### Films that contain selenium: band gap and ionisation energy

The following 14 films that contain selenium were calculated with r2SCAN in the unnamed plane-wave code, and the table gives their band gap and ionisation energy.

| crystal | crystal structure | film | band gap (eV) | ionisation energy (eV) |
|---|---|---|---|---|
| Zr2SeO3(010) | – | 10 Å, Se at the surface | 2.2 | 6.795 |
| ZnCdSeS(11-20) | R3m | 10.0 Å | 2.0 | 5.988 |
| Zn4CdTe4Se(100) | Imm2 | 4.3 Å | 2.7 | 5.696 |
| Mg4Se3S(11-20) | P-6m2 | 4.5 Å | 3.2 | 6.134 |
| Mg2CdSe3(010) | Cc | 19.0 Å | 2.6 | 6.427 |
| BaAgSeF(100) | P4/nmm | 4.3 Å | 1.6 | 4.313 |
| Mg2SeS(11-20) | – | 8 Å, S at the surface | 3.7 | 6.606 |
| Cu2GeSe3(010) | Cc | 17.9 Å | 0.3 | 4.904 |
| SrAlGaSe4(100) | P4/nbm | 7.7 Å | 2.9 | 6.403 |
| MgCdSe2(11-20) | R3m | 8.6 Å | 2.5 | 6.287 |
| AgSbSe(010) | Pnma | 6.4 Å | 1.0 | 5.114 |
| InAgSe2(110) | I-42d | 8.6 Å | 1.4 | 5.896 |
| Cd2HgSeS2(010) | Cm | 4.1 Å | 2.0 | 5.971 |
| Hg2SeS(11-20) | P3m1 | 8.5 Å | 1.1 | 5.684 |

Crystals with a higher ionisation energy tend to have a larger band gap as well, though not in every case. A counterexample is Zr2SeO3(010) against Mg4Se3S(11-20): its ionisation energy is higher (6.795 eV against 6.134 eV), but its band gap of 2.2 eV is smaller than the 3.2 eV of Mg4Se3S(11-20).